Table of mean nearest-neighbour distance and minimum direct gap for crystals that contain nitrogen

This table contains calculated values of the mean nearest-neighbour distance and minimum direct gap for 8 crystals that contain nitrogen. The calculations were made with WC in GPAW. The mean atomic mass column follows directly from the formula, not from the calculations.

| crystal | mean nearest-neighbour distance (Å) | minimum direct gap (eV) | mean atomic mass (u) |
|---|---|---|---|
| LiZnN (half-Heusler) | 2.1107 | 0.618 | 29 |
| Zr3N4 (Fd-3m) | 2.1188 | 0.674 | 47 |
| ScInPN (P3m1) | 2.2528 | 0.904 | 51 |
| Al2Ga3InN6 (P-4m2) | 1.9547 | 1.423 | 38 |
| ScAlN2 (R-3m) | 2.1121 | 2.532 | 25 |
| GaBN2 (R3m) | 1.6544 | 2.996 | 27 |
| AlB2N3 (Imm2) | 1.6137 | 3.148 | 15 |
| Al5InN6 (P2/m) | 2.0416 | 3.527 | 28 |

Among the crystals listed, the mean nearest-neighbour distance is largest for ScInPN at 2.2528 Å and smallest for AlB2N3 at 1.6137 Å. A tendency is seen for the mean nearest-neighbour distance to be larger in crystals whose mean atomic mass is higher. Al2Ga3InN6 does not follow this tendency. Compared with ScAlN2, it has the higher mean atomic mass (38 u against 25 u), but the smaller mean nearest-neighbour distance (1.9547 Å against 2.1121 Å).